### Computed minimum direct gap, density, volume per atom and effective electron mass in crystals of space group P-4m2 that contain oxygen

The table below lists the minimum direct gap, density, volume per atom and effective electron mass of 11 crystals of space group P-4m2 that contain oxygen, all calculated with PBE in VASP 6.6.1. With PBE, calculated volumes are usually a little too large, and the densities correspondingly a little too small.

| crystal | minimum direct gap (eV) | density (g/cm³) | volume per atom (Å³) | electron mass (mₑ) |
|---|---|---|---|---|
| ZrTa2GeO8 | 0.932 | 8.02 | 11.3 | 0.77 |
| Zn5CdO6 | 0.339 | 5.66 | 13.1 | 0.08 |
| HfSiO4 | 2.382 | 7.21 | 10.4 | 0.34 |
| ZrHf2TiO8 | 2.294 | 7.82 | 11.0 | 1.32 |
| Si3GeO8 | 4.646 | 2.16 | 18.2 | 0.58 |
| Mg3CdO4 | 1.716 | 3.89 | 13.3 | 0.31 |
| ZrHf2GeO8 | 1.059 | 8.04 | 11.2 | 0.36 |
| CaZn5O6 | 1.016 | 4.86 | 13.2 | 0.20 |
| HfSnO4 | 1.886 | 8.59 | 11.6 | 0.28 |
| Hf4Si2GeSnO16 | 3.523 | 7.14 | 11.8 | 0.69 |
| ZrGeO4 | 0.979 | 5.72 | 11.0 | 0.26 |

In most cases, a crystal with a larger volume per atom than another has a lower density. Among the departures from this tendency is HfSnO4. Its volume per atom of 11.6 Å³ exceeds the 10.4 Å³ of HfSiO4, whereas its density (8.59 g/cm³) is higher than the 7.21 g/cm³ found for HfSiO4. The higher density of HfSnO4 follows from the mass of its atoms. Their mean mass is 60.2 u, compared with 45.1 u for HfSiO4, and this outweighs the larger volume per atom of HfSnO4, because density is mean atomic mass over volume per atom.